The calculations used PBEsol in VASP and cover 6 crystals of space group Pnma that contain oxygen. For each, the table gives the effective electron mass, density and Young's modulus.

| crystal | electron mass (mₑ) | density (g/cm³) | Young's modulus (GPa) |
|---|---|---|---|
| ZnSiO3 | 0.319 | 5.647 | 372.02 |
| MgGeO3 | 0.376 | 5.202 | 288.12 |
| YGaO3 | 0.460 | 6.272 | 225.91 |
| SrZrO3 | 0.668 | 5.493 | 221.92 |
| LiScO2 | 1.291 | 3.021 | 118.28 |
| LiClO3 | 2.298 | 2.518 | 26.02 |

The highest Young's modulus in the table belongs to ZnSiO3, at 372.02 GPa, and the lowest Young's modulus to LiClO3, at 26.02 GPa. Without exception, the order by Young's modulus reverses the order by effective electron mass.